Let us work through a set of 8 gold-doped crystals. Their change in volume per atom and distance to the site's neighbours were calculated with VASP at the r2SCAN level and are listed below.

```
crystal     crystal structure                      defect  change in volume (%)  mean distance to neighbours (Å)
Mg2Pb4SeS5               P3m1  Au-doped, cell of 36 atoms                 -1.28                           2.9498
Cu2HgGeS4               I-42m  Au-doped, cell of 32 atoms                 -0.90                           2.4860
ZnSnSb2                 I-42d  Au-doped, cell of 32 atoms                  0.19                           2.6630
Ag3Pt              Cu3Au type  Au-doped, cell of 32 atoms                  0.43                           2.8892
BaPd2             cubic Laves  Au-doped, cell of 24 atoms                  0.82                           2.8415
Ga2Pt            antifluorite  Au-doped, cell of 24 atoms                  0.98                           2.6392
Hf3N4                   I-43d  Au-doped, cell of 28 atoms                  1.63                           2.4246
Ge3N4                   Fd-3m  Au-doped, cell of 28 atoms                  2.46                           2.1125
```

If we sort by distance to the site's neighbours, Au-doped Mg2Pb4SeS5 comes out on top with 2.9498 Å and Au-doped Ge3N4 ends up last with 2.1125 Å. Comparing the columns, crystals with a larger change in volume per atom mostly have a smaller distance to the site's neighbours. A departure from this is found for Au-doped BaPd2 and Au-doped Cu2HgGeS4. Although the change in volume per atom of Au-doped BaPd2 is larger (0.82 % versus -0.90 %), its distance to the site's neighbours is larger (2.8415 Å versus 2.4860 Å).